We calculate the maximum gap near the Fermi level and change in volume per atom of 10 point defects in crystals that contain iodine with PBE, using the unnamed code, and collect the results in the table below.

```
crystal      crystal structure                                                             defect  max. gap near the Fermi level (eV)  change in volume (%)
BaIF                    P4/nmm                                          S-doped, cell of 24 atoms                               3.387                  -2.1
Cs2SnI6                  Fm-3m                                         Cl-doped, cell of 36 atoms                               2.193                  -0.9
TlI                     I4/mmm  Pb-doped, +1% biaxial strain in the (001) plane, cell of 32 atoms                               2.049                  -0.4
CsCu2I3                   Cmcm                                         Te-doped, cell of 24 atoms                               1.875                  -0.1
AgI                zinc blende                                         Na-doped, cell of 32 atoms                               1.444                   1.4
Cs3La3Si2I4                 Cc                                         Ca-doped, cell of 24 atoms                               0.566                  -0.1
MgCdPI                    P3m1  S-doped, −1% biaxial strain in the (0001) plane, cell of 36 atoms                               0.446                   0.4
AgBiAsI                    R3m                                                              25% S                               0.415                   0.7
InCuPI              I2_12_12_1                                                           12.5% Zn                               0.271                   1.1
Cs2SnI3Br3                Fmm2                                         Te-doped, cell of 36 atoms                               0.231                   0.4
```

S-doped BaIF has the largest maximum gap near the Fermi level in the table, 3.387 eV, and Te-doped Cs2SnI3Br3 has the smallest, 0.231 eV. Sort the table by maximum gap near the Fermi level, and the change in volume per atom mostly decreases along it. Na-doped AgI and Te-doped Cs2SnI3Br3 go against the tendency. The maximum gap near the Fermi level of Na-doped AgI is larger (1.444 eV, compared with 0.231 eV), and still its change in volume per atom is larger: 1.4 % compared with 0.4 %.